The table below lists the work function and density of states near the Fermi level of 9 films that contain nickel, all calculated with PBEsol in CP2K. Before these calculations, all structures had been relaxed using r2SCAN.

| crystal | crystal structure | film | work function (eV) | DOS within 0.2 eV of the Fermi level (states/eV per atom) |
|---|---|---|---|---|
| NiPt3Si4(010) | P2_1/m | 7.1 Å | 4.9 | 0.355 |
| NiPdGe2(010) | P2_1/m | 7.0 Å | 4.5 | 0.440 |
| NbAl5Ni2(100) | I4/mmm | 5.9 Å | 4.4 | 0.460 |
| Al3NiPt(11-20) | P3m1 | 6.2 Å | 4.7 | 0.475 |
| NiIrSi4(11-20) | R-3m | 5.9 Å | 5.0 | 0.478 |
| Al5Ni2PtRu2(110) | P4/mmm | 6.4 Å | 4.8 | 0.496 |
| Al3NiPtRh(110) | P4mm | 4.1 Å | 5.1 | 0.664 |
| Al4CoNiRu2(100) | I4/mmm | 8.3 Å | 5.1 | 0.765 |
| NiRu(110) | P4/mmm | 7.3 Å | 5.2 | 1.710 |

- There is a general tendency here: where the density of states near the Fermi level is higher, the work function is usually larger as well.
- This does not hold for NbAl5Ni2(100) and NiPt3Si4(010). The density of states near the Fermi level of NbAl5Ni2(100) is higher (0.460 states/eV per atom against 0.355 states/eV per atom), but its work function of 4.4 eV is smaller than the 4.9 eV of NiPt3Si4(010).
- The 3 crystals that contain ruthenium have a mean work function of 5.0 eV, compared with 4.8 eV for the rest.
- Of all the entries, NiRu(110) comes out with the largest work function (5.2 eV) and NbAl5Ni2(100) with the smallest work function (4.4 eV).